**Films that contain chlorine: electron affinity, ionisation energy and minimum direct gap**

We calculated the electron affinity, ionisation energy and minimum direct gap of 6 films that contain chlorine. The method was PBE+D3(BJ), and the program was VASP 6.6.1. All calculations start from structures that PBE had already relaxed.

| crystal | crystal structure | film | electron affinity (eV) | ionisation energy (eV) | minimum direct gap (eV) |
|---|---|---|---|---|---|
| Sr3Cl2F4(111) | – | 10 Å, Cl at the surface | 3.204 | 8.58 | 5.377 |
| Sr2ClF3(11-20) | R3m | 4.2 Å | 1.648 | 6.73 | 5.082 |
| Na2ClF(110) | P4/mmm | 13.3 Å | 1.718 | 6.69 | 4.972 |
| K4NaCl5(100) | C2/m | 12.8 Å | 1.099 | 4.82 | 3.723 |
| CaHCl(11-20) | P6_3/mmc | 5.8 Å | 1.696 | 4.57 | 2.959 |
| Cs2GaAgCl6(11-20) | P-3m1 | 14.8 Å | 3.344 | 5.63 | 2.291 |

The ionisation energy generally increases with the minimum direct gap. This holds for most, though not necessarily all, of the crystals. An example against the trend is K4NaCl5(100). Its minimum direct gap of 3.723 eV exceeds the 2.291 eV of Cs2GaAgCl6(11-20). Its ionisation energy of 4.82 eV is nonetheless lower than that of Cs2GaAgCl6(11-20), which is 5.63 eV. Of the crystals listed, 3 contain fluorine. These have a mean minimum direct gap of 5.144 eV, compared with 2.991 eV for the remainder. Of all crystals listed, Sr3Cl2F4(111) has the largest minimum direct gap (5.377 eV). Cs2GaAgCl6(11-20) has the smallest minimum direct gap (2.291 eV).